### Crystals that contain nitrogen and their computed density and volume per atom

For 10 crystals that contain nitrogen I ran MS-B86bl calculations in VASP 6.6.1. The table shows the resulting density and volume per atom. I didn't compute the mean atomic mass. It is simply worked out from the formula.

| crystal | mean atomic mass (u) | density (g/cm³) | volume per atom (Å³) |
|---|---|---|---|
| LaN (rock salt) | 76.46 | 6.815 | 18.630 |
| LaY3N4 (Pm-3m) | 57.71 | 6.049 | 15.842 |
| Ga2AsN (P-4m2) | 57.09 | 5.685 | 16.676 |
| TiN (WC type) | 30.94 | 5.176 | 9.925 |
| CdCN2 (R-3m) | 38.11 | 4.587 | 13.795 |
| TiN (P6_3/mmc) | 30.94 | 4.546 | 11.301 |
| Ti2AlN (R-3m) | 34.18 | 4.243 | 13.376 |
| Zn2CdC3N6 (C2/m) | 30.27 | 4.239 | 11.858 |
| ZnCN2 (R-3m) | 26.35 | 3.970 | 11.023 |
| AlBN2 (Pmn2_1) | 16.45 | 3.359 | 8.133 |

- The volume per atom ranges from 8.133 Å³ for AlBN2 up to 18.630 Å³ for LaN.
- As a rough trend, the entries with a larger volume per atom also have a higher mean atomic mass.
- One case that doesn't fit is Zn2CdC3N6 compared with TiN (WC type). The volume per atom of Zn2CdC3N6 is 11.858 Å³ and that of TiN (WC type) is 9.925 Å³, but the mean atomic mass of Zn2CdC3N6 (30.27 u) is lower than the 30.94 u of TiN (WC type).